## Table of density of states near the Fermi level, substitution energy and change in volume per atom for iron-doped crystals

Here you find 14 iron-doped crystals. For each of them, the density of states near the Fermi level, substitution energy and change in volume per atom were calculated with r2SCAN in VASP 6.6.1, and the table shows the results.

\begin{tabular}{lrrrrr}
\hline
crystal & crystal structure & defect & DOS within 0.4 eV of the Fermi level (states/eV per atom) & substitution energy (eV) & change in volume (\%) \\
\hline
MnAl2Ni3 & P4/mmm & Fe-doped, cell of 24 atoms & 0.46 & 0.8 & 0.20 \\
CoNi2Si6 & Immm & Fe-doped, cell of 36 atoms & 0.15 & 0.5 & 0.07 \\
TiH2 & fluorite & Fe-doped, cell of 24 atoms & 0.42 & 2.2 & -1.68 \\
ScNi2 & cubic Laves & Fe-doped, cell of 24 atoms & 0.73 & 0.6 & 0.92 \\
Al6CoNi & P-6m2 & Fe-doped, cell of 32 atoms & 0.26 & -0.2 & -0.28 \\
PtTe2 & CdI2 type & Fe-doped, cell of 27 atoms & 0.34 & 1.3 & -1.57 \\
Ta2Si & I4/mcm & Fe-doped, cell of 24 atoms & 0.54 & 1.1 & -0.30 \\
HfCo2 & cubic Laves & Fe-doped, cell of 24 atoms & 0.75 & 0.1 & 0.47 \\
AuPt3 & Cu3Au type & Fe-doped, cell of 32 atoms & 0.93 & -1.4 & -0.91 \\
Al3NiPt & P3m1 & Fe-doped, cell of 30 atoms & 0.30 & 2.8 & -1.31 \\
NbCr2 & cubic Laves & Fe-doped, cell of 24 atoms & 1.11 & 0.3 & -0.58 \\
Zr2Rh & I4/mcm & Fe-doped, cell of 24 atoms & 1.13 & 1.9 & -0.27 \\
Cr23C6 & Fm-3m & Fe-doped, cell of 29 atoms & 0.77 & -0.3 & -0.32 \\
Mg3CuO4 & Pm-3m & Fe-doped, cell of 32 atoms & 0.20 & 3.3 & 1.00 \\
\hline
\end{tabular}

With 1.00 %, the change in volume per atom of Fe-doped Mg3CuO4 is the largest in this table. The change in volume per atom of Fe-doped TiH2, −1.68 %, is the smallest. In this table, the change in volume per atom and the density of states near the Fermi level show no clear relation. The 3 crystals that contain platinum have a mean change in volume per atom of −1.26 %, the others one of −0.07 %.